### Formation energy, volume per atom and lattice parameter c for a set of crystals of space group Immm that contain sulfur

The table lists the formation energy, volume per atom and lattice parameter c of 7 crystals of space group Immm that contain sulfur, calculated with PBE in the unnamed plane-wave code.

| crystal | formation energy (eV/atom) | volume per atom (Å³) | c (Å) |
|---|---|---|---|
| ZrTi6MoS16 | -1.113 | 20.1 | 13.659 |
| Pb3Se2S | -0.560 | 29.1 | 13.044 |
| Sn3Se2S | -0.422 | 26.8 | 12.697 |
| Zr2TiS6 | -1.138 | 19.6 | 12.275 |
| Ge3Se2S | -0.207 | 21.8 | 11.852 |
| Li2PdS2 | -0.896 | 18.5 | 11.142 |
| Li2Ag2SO | -0.846 | 17.7 | 10.408 |

Crystals with a larger volume per atom mostly also have a larger lattice parameter c. This does not hold for Sn3Se2S and ZrTi6MoS16: Sn3Se2S has the larger volume per atom of the two, 26.8 Å³ compared with 20.1 Å³, while its lattice parameter c of 12.697 Å is smaller than the 13.659 Å of ZrTi6MoS16. With 13.659 Å, ZrTi6MoS16 has the largest lattice parameter c in the table, while Li2Ag2SO has the smallest, 10.408 Å.